For 9 crystals that contain tin, mean nearest-neighbour distances were calculated with VASP at the PBE level, and the results are collected below. Unlike the other columns, the mean atomic mass comes from the formula and not from the calculations.

| crystal | mean atomic mass (u) | mean nearest-neighbour distance (Å) |
|---|---|---|
| ZnSn2Te3 (P-3m1) | 114 | 3.063 |
| Sn5SeS4 (C2/m) | 80 | 2.911 |
| Ge6Sn3Te3Se2S4 (Cm) | 81 | 2.701 |
| Li2Au2Sn2Sb3As (Fmm2) | 109 | 2.707 |
| BaSrHfSnO6 (F-43m) | 62 | 2.247 |
| LuMn6Sn6 (P6/mmm) | 94 | 2.758 |
| CeSn3 (Cu3Au type) | 124 | 3.337 |
| SiSn3O8 (Pmmm) | 43 | 1.969 |
| Si3SnO8 (C2/m) | 28 | 1.818 |

With some exceptions, the crystals whose mean atomic mass is higher also show a larger mean nearest-neighbour distance. For Li2Au2Sn2Sb3As and Sn5SeS4, things go the other way: Li2Au2Sn2Sb3As leads in mean atomic mass with 109 u against 80 u, but its mean nearest-neighbour distance is smaller, at 2.707 Å compared with 2.911 Å. Among these crystals, CeSn3 has the largest mean nearest-neighbour distance (3.337 Å) and Si3SnO8 the smallest (1.818 Å).

These calculations leave open whether all the crystals can be made, and some are known only on paper.